### Results for films that contain oxygen: minimum direct gap, electron affinity, mean nearest-neighbour distance and ionisation energy

The values below are minimum direct gap, electron affinity, mean nearest-neighbour distance and ionisation energy of 11 films that contain oxygen, computed with PBEsol as implemented in Quantum ESPRESSO.

| crystal | crystal structure | film | minimum direct gap (eV) | electron affinity (eV) | mean nearest-neighbour distance (Å) | ionisation energy (eV) |
|---|---|---|---|---|---|---|
| Cu3AuO2(0001) | R-3m | 5.8 Å | 0.60 | 5.12 | 1.90 | 5.57 |
| GaInO3(001) | C2/m | 5.9 Å | 0.82 | 5.86 | 1.89 | 6.66 |
| GeSnO4(100) | P-42_1m | 6.9 Å | 1.83 | 6.20 | 1.89 | 8.03 |
| Li2AlGaO4(010) | C2/m | 4.3 Å | 2.05 | 3.32 | 1.87 | 5.37 |
| KY2AgO4(010) | C2/m | 3.4 Å | 2.23 | 1.69 | 2.14 | 3.84 |
| Ba2SO(11-20) | R-3m | 8.3 Å | 2.30 | 1.55 | 2.61 | 3.82 |
| NaIO4(001) | I4_1/a | 5.9 Å | 2.34 | 5.84 | 1.90 | 8.18 |
| TiO2(001) | C2/m | 6.3 Å | 2.81 | 4.37 | 1.85 | 6.93 |
| ZrHfO4(100) | Pmmn | 7.1 Å | 3.59 | 2.31 | 2.01 | 5.84 |
| SrHfO3(001) | Pnma | 8.6 Å | 3.63 | 2.19 | 2.09 | 5.83 |
| SrWO4(001) | I4_1/a | 8.9 Å | 4.36 | 2.91 | 1.91 | 7.27 |

Most crystals with a larger mean nearest-neighbour distance show a smaller electron affinity, although the pattern is not strict. Against this tendency, NaIO4(001) combines a larger mean nearest-neighbour distance than Li2AlGaO4(010) (1.90 Å against 1.87 Å) with an electron affinity that is larger (5.84 eV against 3.32 eV). Of all entries, Ba2SO(11-20) has the largest mean nearest-neighbour distance, 2.61 Å, and TiO2(001) the smallest, 1.85 Å.